Computed Young's modulus, lattice parameter a and density of crystals of space group Pa-3

Listed are 7 crystals of space group Pa-3 with their Young's modulus, lattice parameter a and density, all calculated with PBE+D3(BJ) as implemented in the unnamed code.

| crystal | Young's modulus (GPa) | a (Å) | density (g/cm³) |
|---|---|---|---|
| PtSe2 | 99.1 | 6.160 | 10.0 |
| IrS2 | 243.1 | 5.688 | 9.3 |
| TaSe2 | 94.1 | 6.327 | 8.9 |
| RuSe2 | 247.2 | 5.937 | 8.2 |
| HfSe2 | 86.6 | 6.544 | 8.0 |
| FeSe2 | 260.9 | 5.714 | 7.6 |
| ZrTe2 | 54.8 | 7.066 | 6.5 |

- The Young's modulus tends to run against the lattice parameter a: a larger lattice parameter a usually comes with a lower Young's modulus.
- The tendency does not hold for RuSe2 and IrS2. With a larger lattice parameter a (5.937 Å against 5.688 Å), RuSe2 still has a higher Young's modulus (247.2 GPa against 243.1 GPa).
- The Young's modulus of FeSe2, 260.9 GPa, is the highest Young's modulus listed, while that of ZrTe2, 54.8 GPa, is the lowest Young's modulus.